# Outward shift of the neighbours and defect formation energy across a set of point defects in crystals that contain scandium

The table below gives the outward shift of the neighbours and defect formation energy of 17 point defects in crystals that contain scandium, calculated with PET-OMat-S in UPET.

| crystal | crystal structure | defect | mean outward shift of neighbours (Å) | defect formation energy (eV) |
|---|---|---|---|---|
| ScAlGa2O6 | R3 | Sc vacancy, cell of 39 atoms | 0.13 | 12.39 |
| YScN2 | P4/mmm | Y vacancy, cell of 31 atoms | 0.11 | 8.66 |
| Sc4Al3GaN8 | Pm | Al vacancy (site 1 of 3), cell of 31 atoms | 0.19 | 6.63 |
| ScZnAlO4 | R3m | Zn vacancy, cell of 27 atoms | 0.17 | 5.55 |
| Sc3InN4 | Fmmm | In vacancy, cell of 31 atoms | 0.08 | 4.28 |
| Sc2InN3 | P-3m1 | In vacancy, cell of 47 atoms | 0.09 | 4.17 |
| ScAlInN3 | P3m1 | In vacancy, cell of 23 atoms | 0.09 | 3.71 |
| ScAlN2 | P4/mmm | N vacancy (next to 4 Al and 2 Sc), cell of 63 atoms | 0.08 | 3.17 |
| Sc2SeO2 | I4/mmm | Se vacancy, cell of 44 atoms | -0.07 | 3.00 |
| Sc2GaInN4 | R-3m | N vacancy (next to 3 Ga and 3 Sc), cell of 31 atoms | 0.01 | 2.91 |
| ScFeGe | P-62m | Fe vacancy, cell of 26 atoms | 0.03 | 1.03 |
| ScAlGa2N4 | P-42m | Sc-on-Al antisite, cell of 32 atoms | 0.16 | -0.34 |
| Sc3AlIn2N6 | P31m | Al-on-In antisite, cell of 36 atoms | -0.22 | -2.39 |
| Sc2AlInN4 | Pmm2 | Al-on-In antisite, cell of 32 atoms | -0.13 | -3.00 |
| ScGaN2 | R-3m | Sc-on-Ga antisite, cell of 28 atoms | 0.03 | -3.71 |
| YScInN3 | P3m1 | Y-on-In antisite, cell of 24 atoms | 0.01 | -3.93 |
| ScGa3O6 | R3 | Sc-on-Ga antisite (site 3 of 3), cell of 40 atoms | 0.07 | -4.09 |

Of all the crystals listed, the Al vacancy in Sc4Al3GaN8 has the largest outward shift of the neighbours (0.19 Å) and the Al-on-In antisite in Sc3AlIn2N6 the smallest (-0.22 Å). You will see that defect formation energy and outward shift of the neighbours tend to rise together: where the defect formation energy is higher, the outward shift of the neighbours is mostly larger as well. The In vacancy in Sc3InN4 and the Sc-on-Al antisite in ScAlGa2N4 run against this: the In vacancy in Sc3InN4 has the higher defect formation energy (4.28 eV against -0.34 eV), yet its outward shift of the neighbours is smaller (0.08 Å against 0.16 Å). Look also at the Se vacancy in Sc2SeO2 and the Sc-on-Ga antisite in ScGa3O6. The defect formation energy is higher for the Se vacancy in Sc2SeO2, with 3.00 eV against -4.09 eV for the Sc-on-Ga antisite in ScGa3O6. The outward shift of the neighbours of the Se vacancy in Sc2SeO2, however, is smaller: -0.07 Å for the Se vacancy in Sc2SeO2 against 0.07 Å for the Sc-on-Ga antisite in ScGa3O6. If we split the table, the 7 crystals that contain indium average -0.01 Å in outward shift of the neighbours, and the rest average 0.09 Å.